This table lists the band gap, density and mean nearest-neighbour distance of 10 crystals of space group P-6m2 that contain gallium. We calculate all values with PBEsol in GPAW.

```
crystal    band gap (eV)  density (g/cm³)  mean nearest-neighbour distance (Å)
Al2GaInS6          0.266              3.5                                 2.44
Y2GaInS6           0.281              4.0                                 2.51
Al2GaInO6          1.924              5.0                                 1.99
Y2GaInSe6          0.000              5.2                                 2.65
Ti4ZnGaC2          0.000              5.4                                 2.28
Y2GaInO6           2.251              5.8                                 2.07
Li3Ga2Ag3          0.000              6.5                                 2.77
Zn5Ga              0.000              7.5                                 2.68
GaInBi2O6          1.173              8.1                                 2.10
Ga2Ag3Au3          0.000             13.2                                 2.83
```

Crystals with a larger mean nearest-neighbour distance mostly have a smaller band gap. The tendency does not hold for Y2GaInS6 and Ti4ZnGaC2. Although Y2GaInS6 has a larger mean nearest-neighbour distance (2.51 Å, against 2.28 Å for Ti4ZnGaC2), its band gap of 0.281 eV is larger than the 0.000 eV of Ti4ZnGaC2. The band gap declines at each step of the series Y2GaInO6 2.251 eV, Y2GaInS6 0.281 eV, Y2GaInSe6 0.000 eV, in which one element descends its group. Y2GaInO6 and GaInBi2O6 have nearly the same mean nearest-neighbour distance (2.07 Å and 2.10 Å) but clearly different band gaps (2.251 eV and 1.173 eV). For the 3 crystals that contain oxygen, the band gap averages 1.783 eV, compared with 0.078 eV for the rest.